Crystals of space group R3m: minimum optical phonon frequency and maximum zone-centre phonon frequency without LO shift

Using MACE 0.3.16 and MACE-MPA-0+D3(BJ), we calculated the minimum optical phonon frequency and maximum zone-centre phonon frequency without LO shift of 13 crystals of space group R3m, and the table that follows lists them for each crystal.

```
crystal	min. optical phonon at Γ (cm⁻¹)	max. phonon at Γ, no LO shift (cm⁻¹)
Ga2In2Bi3As	24	196
Al2Ga2InSb5	29	300
In5SbAs2P2	25	318
InTlP2	42	321
InBi3S6	19	324
Sn4SeS7	54	326
Ga5SbAs2P2	39	368
Al5SbAs2P2	48	457
ScInN2	98	563
YSc3AlN5	118	668
LiBrO3	-33	717
ZrSnPb2O6	-104	744
CsLiTaNbO6	72	854
```

As for the minimum optical phonon frequency, the two ends of the range are marked by YSc3AlN5 with 118 cm⁻¹ and by ZrSnPb2O6 with −104 cm⁻¹. A plot of the maximum zone-centre phonon frequency without LO shift against the minimum optical phonon frequency would show the points scattered without a clear trend. Averaged over the 3 crystals that contain oxygen, the minimum optical phonon frequency comes to −22 cm⁻¹, compared with 50 cm⁻¹ for the rest of the table. The phonon table follows the common convention of printing imaginary frequencies as negative numbers. A structure with one or more of them is not stable in the form that was calculated.